**Elastic constant C12 and elastic constant C33 of crystals that contain bismuth**

For 16 crystals that contain bismuth, elastic constant C12 and elastic constant C33 as calculated with PET-OMAD-S using UPET 0.3.1.

```
crystal    structure  C12 (GPa)  C33 (GPa)
Pt6BiSb         I4mm        178        192
HgBiS2          P3m1         27        134
Y4GaPd4Bi       P4/m         68        117
Ag2Bi           R-3m         61        114
Cd2Bi       P6_3/mmc         71        101
BeGeBi2         P3m1         34         92
Pb2Bi       P6_3/mmc         54         86
AlInBiAs         R3m         33         84
ZnSiBiAs         R3m         41         81
GaBi        wurtzite         31         75
GaInBi2         P3m1         30         72
SrAl2Bi2    P6_3/mmc         25         59
Bi3Sb2Te5       R-3m         43         41
LiBiTe2         R-3m         20         39
Ca3Bi2         P-3m1         28         31
K5Ca2Bi3      I4/mmm         11         26
```

Elastic constant C12 ranges from 11 GPa for K5Ca2Bi3 to 178 GPa for Pt6BiSb. Crystals with a higher elastic constant C33 mostly have a higher elastic constant C12. Against the trend, HgBiS2 has a higher elastic constant C33 than Bi3Sb2Te5, 134 GPa against 41 GPa, while its elastic constant C12 of 27 GPa is lower than the 43 GPa of Bi3Sb2Te5.